In the table below, 9 crystals that contain zinc are listed together with their density of states near the Fermi level, volume per atom and density, which were calculated with PBE using GPAW 26.7.0. The mean atomic mass is determined by the formula alone and does not come from the calculations.

```
crystal	structure	DOS within 0.2 eV of the Fermi level (states/eV per atom)	volume per atom (Å³)	mean atomic mass (u)	density (g/cm³)
ZnAl2Ni	P2_1/m	0.3	14.332	44.5	5.16
ZnCuSi	P-62m	0.4	14.618	52.3	5.95
Mn2ZnCu	P4/mmm	0.9	13.426	59.7	7.38
ZnCu2	C2/m	0.3	12.759	64.2	8.35
LaZn2Si2	Imm2	0.3	18.971	65.2	5.70
Mn2ZnPd	P4/mmm	0.6	14.672	70.4	7.97
MnZnNiSn	P4mm	0.6	15.019	74.4	8.23
Zn6AlBi	R-3m	0.4	18.570	78.5	7.02
Zn3Ga3Pt4	P2/m	0.4	16.702	118.6	11.79
```

For most entries, a larger volume per atom is accompanied by a higher mean atomic mass. ZnAl2Ni and ZnCu2 run against this tendency. Although ZnAl2Ni has the larger volume per atom (14.332 Å³, compared with 12.759 Å³ for ZnCu2), its mean atomic mass of 44.5 u is lower than the 64.2 u of ZnCu2.